This table gives the volume per atom, density and band gap of 20 crystals that contain tellurium. The values come from r2SCAN calculations run in the unnamed plane-wave code. The mean atomic mass is not a result of the calculations. It follows from the formula.

```
crystal      structure  volume per atom (Å³)  density (g/cm³)  band gap (eV)  mean atomic mass (u)
PdPt3Te7Se          P1                  23.9            9.619           0.00                   139
PbTe         CsCl type                  31.7            8.767           0.00                   167
Pb2TeSe           C2/m                  32.1            8.037           0.86                   155
Hg5Te2Se3          R3m                  31.9            7.784           0.00                   150
Hg4Te2SeS         P3m1                  31.6            7.683           0.00                   146
NiTe2        CdI2 type                  23.3            7.461           0.00                   105
Zr3Te2Se          Cmcm                  22.9            7.359           0.00                   101
NiTeSe            P3m1                  20.7            7.095           0.00                    88
La2SbTe3        P4/nmm                  32.0            6.772           0.00                   130
RbAuTe2       P6_3/mmc                  33.5            6.661           0.00                   134
GeSn2Te2Se2       C2/m                  28.3            6.053           0.00                   103
W2TeO9            Cmmm                  14.7            6.019           0.99                    53
Cd3Te2Se          P3m1                  33.0            5.624           0.73                   112
ZnTe            P6_3mc                  28.6            5.603           1.79                    96
KSrLaTeO6        F-43m                  15.0            5.427           2.96                    49
Sc5GeTe4          I4/m                  24.7            5.420           0.00                    81
In2TeS          Pmn2_1                  30.1            5.377           1.46                    97
MgZn2CdTe4       P-4m2                  31.5            5.131           1.71                    97
Li2HgSiTe4       I-42m                  30.6            5.109           1.16                    94
MgCdTe2           P3m1                  34.5            4.710           1.84                    98
```

As a rule, a higher mean atomic mass comes with a higher density. The trend is clear but not strict. Against the trend, the density of MgCdTe2 is lower than that of W2TeO9, at 4.710 g/cm³ against 6.019 g/cm³. This holds although the mean atomic mass of MgCdTe2 is higher, at 98 u against 53 u.

Density is mean atomic mass over volume per atom. MgCdTe2 has heavier atoms than W2TeO9. Its volume per atom is larger, at 34.5 Å³ against 14.7 Å³. This outweighs the mass, so MgCdTe2 is less dense. The highest density in the table belongs to PdPt3Te7Se, at 9.619 g/cm³. The lowest belongs to MgCdTe2, at 4.710 g/cm³. The 3 crystals that contain cadmium have a mean density of 5.155 g/cm³. The other crystals have a mean of 6.838 g/cm³.